Surface energy and work function of films with (001) faces that contain tungsten

We used the unnamed code with PBE to calculate the surface energy and work function of 10 films with (001) faces that contain tungsten, and the table summarizes what came out.

| crystal | crystal structure | film | surface energy (J/m²) | work function (eV) |
|---|---|---|---|---|
| W(001) | bcc | 9.5 Å | 3.98 | 4.1 |
| W2Mo5(001) | C2/m | 5.2 Å | 3.21 | 3.7 |
| TaW2(001) | Fmmm | 20.4 Å | 3.16 | 4.8 |
| WMo(001) | Imma | 18.0 Å | 3.02 | 4.7 |
| TiW2(001) | C2/m | 9.0 Å | 2.76 | 3.3 |
| CoWP(001) | Pnma | 6.7 Å | 2.45 | 4.3 |
| W2MoSi6(001) | C2/m | 4.5 Å | 2.37 | 4.7 |
| WP(001) | Pnma | 6.3 Å | 2.17 | 4.9 |
| WGe(001) | P2_13 | 7.5 Å | 1.66 | 4.3 |
| TiWO4(001) | P-42_1m | 11.6 Å | 1.31 | 3.9 |

Sorting the crystals by work function gives no clear ordering of the surface energy. The largest work function in the table belongs to WP(001), at 4.9 eV, while TiW2(001) has the smallest, at 3.3 eV.